# Band gaps of crystals of space group C2/c

Below you'll find band gaps of 14 crystals of space group C2/c, as calculated with LAK in VASP. Structures came from an earlier relaxation with r2SCAN. Mean atomic masses are taken from the formulas rather than calculated.

| crystal | mean atomic mass (u) | band gap (eV) |
|---|---|---|
| YTaO4 | 55.64 | 4.8 |
| NaCaBO3 | 20.31 | 3.9 |
| Ta2O5 | 63.13 | 3.8 |
| Ge2SnO6 | 40.00 | 3.3 |
| SbO2 | 51.25 | 3.0 |
| Hf2N2O | 80.20 | 2.8 |
| YSc2In2N5 | 47.85 | 2.1 |
| BiO2 | 80.33 | 1.7 |
| NiPd3 | 94.49 | 0.0 |
| Ag2Au | 137.57 | 0.0 |
| RhRu2 | 101.68 | 0.0 |
| Pd3Ir | 127.87 | 0.0 |
| Sr2InPd2 | 100.58 | 0.0 |
| AuPt2 | 195.71 | 0.0 |

The 7 crystals that contain oxygen have a mean band gap of 3.3 eV, the others one of 0.3 eV. Mostly, the crystals with a higher mean atomic mass show a smaller band gap. YTaO4 goes against this: its mean atomic mass is higher than that of Ge2SnO6 (55.64 u against 40.00 u), yet its band gap is larger, 4.8 eV against 3.3 eV.